For 15 crystals that contain manganese, net spin moments per atom were calculated with PBE in CP2K and are tabulated below. The column of mean atomic mass needs no calculation, since the formula fixes it.

| crystal | mean atomic mass (u) | net moment per atom (μB) |
|---|---|---|
| Li2MgMn3O8 (R-3m) | 23.6 | 0.643 |
| Ba2MnMoO6 (Fm-3m) | 52.2 | 0.477 |
| Mn6CuPt5 (Pmmm) | 114.0 | 2.153 |
| RbMnBr3 (P6_3/mmc) | 76.0 | 1.000 |
| Ba2MnS3 (P-6) | 71.0 | 0.829 |
| TiMnO3 (R3c) | 30.2 | 0.000 |
| MnNiPdPt (Pmmm) | 103.8 | 1.234 |
| Mn5Al2Ga3 (C2/m) | 53.8 | 1.269 |
| MnCuO2 (P4/mmm) | 37.6 | 0.000 |
| Mn4FeNi5 (P4/mmm) | 56.9 | 2.145 |
| KMnI3 (P6_3/mmc) | 94.9 | 0.000 |
| Ba2Mn2BiSb3 (I4mm) | 119.8 | 0.000 |
| MnGe4Te3Se2 (I4mm) | 88.6 | 0.495 |
| MnPtO2 (P4/mmm) | 70.5 | 0.000 |
| Mn4Sb3As (P-6m2) | 82.5 | 1.703 |

The 5 crystals that contain oxygen have a mean net spin moment per atom of 0.224 μB, the others one of 1.083 μB. Sorting by the mean atomic mass gives no clear trend in the net spin moment per atom.